Bulk modulus, maximum zone-centre phonon frequency without LO shift, minimum optical phonon frequency and Debye temperature of crystals of space group R-3m

The table lists 12 crystals of space group R-3m together with their bulk modulus, maximum zone-centre phonon frequency without LO shift, minimum optical phonon frequency and Debye temperature, as calculated with EAM in LAMMPS.

| crystal | bulk modulus (GPa) | max. phonon at Γ, no LO shift (cm⁻¹) | min. optical phonon at Γ (cm⁻¹) | elastic Debye temperature (K) |
|---|---|---|---|---|
| FeCoNi2 | 160 | 308.1 | 88.3 | 401.80 |
| Al7Ag | 84 | 299.6 | 40.4 | 355.34 |
| CoAg3 | 120 | 225.6 | 57.8 | 272.12 |
| Ti2Co3Ag | 146 | 374.0 | -32.4 | 363.12 |
| Co2NiCu | 161 | 311.6 | 91.6 | 411.36 |
| Ni3Ag2 | 118 | 276.2 | 53.5 | 278.95 |
| Al5Ni2 | 116 | 349.7 | 66.6 | 469.02 |
| Zr2FeCu3 | 147 | 361.4 | 101.1 | 384.52 |
| Co2NiPd | 164 | 307.3 | 42.4 | 354.38 |
| Ta2Mo3 | 231 | 237.1 | 128.7 | 358.35 |
| Al3Co | 79 | 363.2 | 114.4 | 398.62 |
| CuAg | 114 | 210.3 | 90.3 | 258.45 |

As a rough rule here, the higher the Debye temperature, the higher the maximum zone-centre phonon frequency without LO shift. A case that breaks the pattern is Co2NiCu next to Ti2Co3Ag. Its Debye temperature is higher, 411.36 K compared with 363.12 K, and still its maximum zone-centre phonon frequency without LO shift is lower, 311.6 cm⁻¹ compared with 374.0 cm⁻¹. The phonon frequencies below follow the usual convention, with imaginary frequencies listed as negative numbers. A structure with any of these is not stable in this form.